# Calculated volume per atom, shear modulus and entropy at 298 K for crystals with the Heusler structure that contain ruthenium

With PBEsol in VASP, we calculate the volume per atom, shear modulus and entropy at 298 K of 7 crystals with the Heusler structure that contain ruthenium and list them below.

\begin{tabular}{lrrr}
\hline
crystal & volume per atom (Å³) & shear modulus (GPa) & entropy at 298 K (J/(K·mol of atoms)) \\
\hline
LuTiRu2 & 15.84 & 76 & 33 \\
AlRu2W & 13.98 & 58 & 32 \\
LuZrRu2 & 17.25 & 77 & 35 \\
TaGaRu2 & 14.38 & 129 & 30 \\
LiIn2Ru & 16.59 & 46 & 34 \\
AlGaRu2 & 13.27 & 111 & 29 \\
NbAlRu2 & 14.35 & 126 & 26 \\
\hline
\end{tabular}

The volume per atom and the entropy at 298 K mostly go up together in this table. TaGaRu2 and AlRu2W break the tendency. The volume per atom is larger for TaGaRu2 (14.38 Å³, against 13.98 Å³), while the entropy at 298 K is lower for TaGaRu2 (30 J/(K·mol of atoms), against 32 J/(K·mol of atoms)). The volume per atom ranges from 13.27 Å³ for AlGaRu2 to 17.25 Å³ for LuZrRu2. If we take the 3 crystals that contain aluminium, their volume per atom averages 13.87 Å³. The rest average 16.02 Å³.